Calculated Debye temperature, Poisson's ratio and Young's modulus for 7 crystals of space group R3 that contain oxygen follow. Method: MACE-MPA-0, program: MACE 0.3.16.

| crystal | elastic Debye temperature (K) | Poisson's ratio | Young's modulus (GPa) |
|---|---|---|---|
| BaScAlB2O7 | 326 | 0.3962 | 48.6 |
| ZnSn2PbO6 | 394 | 0.3149 | 157.0 |
| LiTaNbAgO6 | 395 | 0.2905 | 128.1 |
| LaY2ScO6 | 462 | 0.2978 | 156.1 |
| Mg2HfTiO6 | 561 | 0.2770 | 201.3 |
| YAl2InO6 | 574 | 0.3060 | 203.8 |
| Zn4Si3GeO12 | 722 | 0.2678 | 293.5 |

At the top of the Young's modulus range is Zn4Si3GeO12 with 293.5 GPa. At the bottom is BaScAlB2O7 with 48.6 GPa. In most pairs of crystals, the one with the higher Debye temperature also has the higher Young's modulus. LiTaNbAgO6 and ZnSn2PbO6 break the pattern. Debye temperature: 395 K for LiTaNbAgO6, 394 K for ZnSn2PbO6. Young's modulus: 128.1 GPa for LiTaNbAgO6, 157.0 GPa for ZnSn2PbO6, so the Young's modulus of LiTaNbAgO6 is lower.